# Results for the mean nearest-neighbour distance and surface energy of films that contain gallium

Using SevenNet 0.13.0 and SevenNet-0+D3(BJ), we determined the mean nearest-neighbour distance and surface energy of 7 films that contain gallium. The table summarizes these results.

```
crystal,crystal structure,film,mean nearest-neighbour distance (Å),surface energy (J/m²)
GaIn4P5(11-20),R3m,6.2 Å,2.4753,0.8
TaGaO4(010),P2/c,16.7 Å,1.9225,1.5
Ga2CuAgO4(11-20),P-6m2,4.5 Å,1.8828,1.2
GaAlN2(110),P4/mmm,6.2 Å,2.0312,1.4
GaIn2As3(010),Cc,6.3 Å,2.5063,0.7
Al4GaSb2P3(11-20),R3m,6.1 Å,2.4212,0.8
GaAlP2(11-20),P3m1,5.8 Å,2.3353,1.0
```

- Of the crystals listed, TaGaO4(010) had the highest surface energy (1.5 J/m²) and GaIn2As3(010) the lowest (0.7 J/m²).
- The mean nearest-neighbour distance tended to fall as the surface energy rose.
- One deviation concerned TaGaO4(010) and Ga2CuAgO4(11-20). Although TaGaO4(010) had the higher surface energy, with 1.5 J/m² against 1.2 J/m², its mean nearest-neighbour distance (1.9225 Å) was larger than that of Ga2CuAgO4(11-20) (1.8828 Å).
- A mean surface energy of 0.9 J/m² was found for the 3 crystals that contain phosphorus, and one of 1.2 J/m² for the rest.